The band gaps of crystals of space group Pmm2 that contain oxygen

This table collects 13 crystals of space group Pmm2 that contain oxygen together with their band gaps. The values come from calculations with PBE, run in GPAW 26.7.0. Before these calculations, the crystal structures had been relaxed with a different method, PBEsol. The mean atomic mass only depends on which atoms are in the formula, so it is not part of the calculated results.

| crystal | mean atomic mass (u) | band gap (eV) |
|---|---|---|
| Sr2HfTiO6 | 50 | 2.449 |
| CsGaSeO | 74 | 0.000 |
| Hf3SnO8 | 65 | 2.869 |
| SrCaTi2O6 | 32 | 2.054 |
| Zr2HfTiO8 | 45 | 2.295 |
| Ta3SbO10 | 59 | 1.361 |
| ZrHfNb2O8 | 49 | 0.000 |
| BaCaHf2O6 | 63 | 3.820 |
| BaSrZr2O6 | 50 | 3.291 |
| CaTi2PbO6 | 44 | 2.402 |
| KLaTi2O6 | 37 | 1.915 |
| Na2HgGeO4 | 48 | 0.000 |
| Sc2SnPbO6 | 51 | 0.980 |

The 3 crystals that contain calcium have a mean band gap of 2.759 eV. For the others, the mean is 1.516 eV. The mean atomic mass does not follow the band gap in any clear way for these crystals. Calculations of this kind say nothing about whether each of these crystals can be made, and some of them exist only on paper.